## Films that contain fluorine compared by band gap, mean nearest-neighbour distance and surface energy

The table lists the band gap, mean nearest-neighbour distance and surface energy of 9 films that contain fluorine, calculated with WC in SIESTA.

| crystal | crystal structure | film | band gap (eV) | mean nearest-neighbour distance (Å) | surface energy (J/m²) |
|---|---|---|---|---|---|
| CaHgI2F2(11-20) | R-3m | 7.8 Å | 2.186 | 2.45 | 0.18 |
| SrF2(111) | fluorite | 10.2 Å | 6.882 | 2.48 | 0.48 |
| Na2LiF3(10-10) | P-3m1 | 5.5 Å | 5.890 | 2.04 | 0.70 |
| Cs4PF(100) | Pmn2_1 | 8.5 Å | 0.000 | 2.90 | 0.28 |
| LuF3(11-20) | P-3m1 | 3.9 Å | 7.103 | 2.14 | 0.27 |
| ZnSnF6(10-10) | R-3 | 7.6 Å | 1.731 | 1.96 | 0.77 |
| LiAgF2(110) | Pmn2_1 | 8.5 Å | 1.815 | 1.94 | 0.25 |
| ZnF2(110) | rutile | 13.3 Å | 3.408 | 2.00 | 0.54 |
| LaOF(11-20) | R-3m | 8.0 Å | 4.278 | 2.36 | 0.97 |

LaOF(11-20) has the highest surface energy in the table (0.97 J/m²). The lowest surface energy is found for CaHgI2F2(11-20) (0.18 J/m²). Knowing the mean nearest-neighbour distance of a crystal in this table does not allow a useful estimate of its surface energy. ZnSnF6(10-10) and LiAgF2(110) have nearly the same mean nearest-neighbour distance (1.96 Å and 1.94 Å) but clearly different surface energies (0.77 J/m² and 0.25 J/m²).